### Data set on films that contain aluminium: surface energy and density of states near the Fermi level

This section reports the surface energy and density of states near the Fermi level of 13 films that contain aluminium. The values were calculated with SIESTA 5.4.2, using PBE.

<table>
<tr><th>crystal</th><th>crystal structure</th><th>film</th><th>surface energy (J/m²)</th><th>DOS within 0.2 eV of the Fermi level (states/eV per atom)</th></tr>
<tr><td>ZnAl2(10-10)</td><td>CdI2 type</td><td>12.1 Å</td><td>0.95</td><td>0.35</td></tr>
<tr><td>Al5Ni2Cu3(110)</td><td>P4/mmm</td><td>4.2 Å</td><td>1.37</td><td>0.39</td></tr>
<tr><td>AlWMo2N4(010)</td><td>Cm</td><td>7.7 Å</td><td>1.34</td><td>0.43</td></tr>
<tr><td>Al2Ga(001)</td><td>Immm</td><td>8.7 Å</td><td>0.95</td><td>0.45</td></tr>
<tr><td>Al3Sn(100)</td><td>I4/mmm</td><td>6.4 Å</td><td>0.58</td><td>0.46</td></tr>
<tr><td>Al2Cu(110)</td><td>antifluorite</td><td>8.2 Å</td><td>1.40</td><td>0.49</td></tr>
<tr><td>Al2CoRh(110)</td><td>P4/mmm</td><td>8.3 Å</td><td>2.11</td><td>0.57</td></tr>
<tr><td>MnAlInCu(110)</td><td>P4mm</td><td>6.3 Å</td><td>1.09</td><td>0.64</td></tr>
<tr><td>TiAl2(100)</td><td>Cmmm</td><td>9.8 Å</td><td>1.82</td><td>0.68</td></tr>
<tr><td>MnAl2Ni(110)</td><td>P4/mmm</td><td>4.0 Å</td><td>1.86</td><td>0.78</td></tr>
<tr><td>TiAl4W(010)</td><td>Amm2</td><td>3.9 Å</td><td>1.88</td><td>0.84</td></tr>
<tr><td>VAlCoCu(110)</td><td>P4mm</td><td>5.9 Å</td><td>2.02</td><td>0.91</td></tr>
<tr><td>AlFe(110)</td><td>CsCl type</td><td>6.0 Å</td><td>2.09</td><td>1.30</td></tr>
</table>

When the crystals are compared in pairs, the one with the higher surface energy usually also has the higher density of states near the Fermi level. A counterexample is Al5Ni2Cu3(110), whose surface energy (1.37 J/m²) is higher than that of Al3Sn(100) (0.58 J/m²) but whose density of states near the Fermi level (0.39 states/eV per atom) is lower than the value for Al3Sn(100) (0.46 states/eV per atom). The lowest surface energy was calculated for Al3Sn(100), 0.58 J/m², whereas Al2CoRh(110) reaches the highest surface energy in the set, 2.11 J/m². Al2CoRh(110) and AlFe(110) have nearly the same surface energy (2.11 J/m² and 2.09 J/m²) but clearly different densities of states near the Fermi level (0.57 states/eV per atom and 1.30 states/eV per atom).